## Crystals of four elements compared by density of states near the Fermi level, volume per atom and density

Using r2SCAN+rVV10 in VASP 6.6.1, density of states near the Fermi level, volume per atom and density were calculated for 11 crystals of four elements, and the table gives the results. Unlike the other columns, the mean atomic mass comes from the formula, not from the calculations.

```
crystal,structure,DOS within 0.2 eV of the Fermi level (states/eV per atom),volume per atom (Å³),density (g/cm³),mean atomic mass (u)
AlBAsN,R3m,0.14,12.7,4.13,31.7
In2B2AsN3,Pmm2,0.18,13.3,5.76,46.0
InB2SbN2,P3m1,0.12,12.1,6.55,47.7
Al3SbSeS2,Cm,0.33,21.8,3.76,49.4
Ti2TaNbN4,P2/m,0.42,10.1,8.71,53.2
Ba2HfNbO6,P4/mmm,0.25,14.0,7.61,64.2
Ga2InSbP2,P3m1,0.10,24.5,4.94,73.0
NbPtSe2S2,C2/m,0.53,21.6,6.54,85.0
BaPbNCl,Pmm2,0.24,26.7,6.13,98.5
PtWSe2S2,C2/m,0.42,20.7,8.04,100.2
Hf2TaSe4S2,P3m1,0.29,23.2,7.30,102.0
```

The volume per atom and the mean atomic mass tend to rise together: a crystal whose volume per atom is larger usually has a higher mean atomic mass. In2B2AsN3 runs against this: its volume per atom is larger than that of Ti2TaNbN4 (13.3 Å³ against 10.1 Å³), yet its mean atomic mass, 46.0 u, is lower than the 53.2 u of Ti2TaNbN4.

Ga2InSbP2 and PtWSe2S2 also go against the tendency. The volume per atom of Ga2InSbP2 is larger, 24.5 Å³ compared with 20.7 Å³, but the mean atomic mass of Ga2InSbP2 is lower, 73.0 u compared with 100.2 u. BaPbNCl shows the largest volume per atom here (26.7 Å³), Ti2TaNbN4 the smallest (10.1 Å³). For Al3SbSeS2 and NbPtSe2S2, similar values of volume per atom, 21.8 Å³ and 21.6 Å³, come with distinct values of mean atomic mass, 49.4 u and 85.0 u.